### Energy above the bulk, mean nearest-neighbour distance and layer spacing of sheets that contain yttrium, calculated values

This brief covers 7 sheets that contain yttrium. Their energy above the bulk, mean nearest-neighbour distance and layer spacing, as listed in the table, were calculated with PET-OMat-S+D3(BJ) in UPET 0.3.1.

```
crystal,energy above the bulk (J/m²),mean nearest-neighbour distance (Å),layer spacing (Å)
YBiSe2S,0.38,2.79,9.452
YInSe2S,0.37,2.71,9.263
Y2Se3,0.33,2.79,9.489
YBi2SbS6,0.32,2.67,9.111
YInTe2Cl2,0.22,2.67,6.551
YSbI6,0.21,3.02,6.859
YCl3,0.16,2.64,5.981
```

The energy above the bulk ranges from 0.16 J/m² for YCl3 to 0.38 J/m² for YBiSe2S. As a rule, though not without exception, the crystals with a higher energy above the bulk also show a larger layer spacing. YBiSe2S and Y2Se3 run against this tendency. The energy above the bulk of YBiSe2S is higher (0.38 J/m² against 0.33 J/m²), yet its layer spacing is smaller (9.452 Å against 9.489 Å). The 3 crystals that contain selenium have a mean energy above the bulk of 0.36 J/m², compared with 0.23 J/m² for the rest.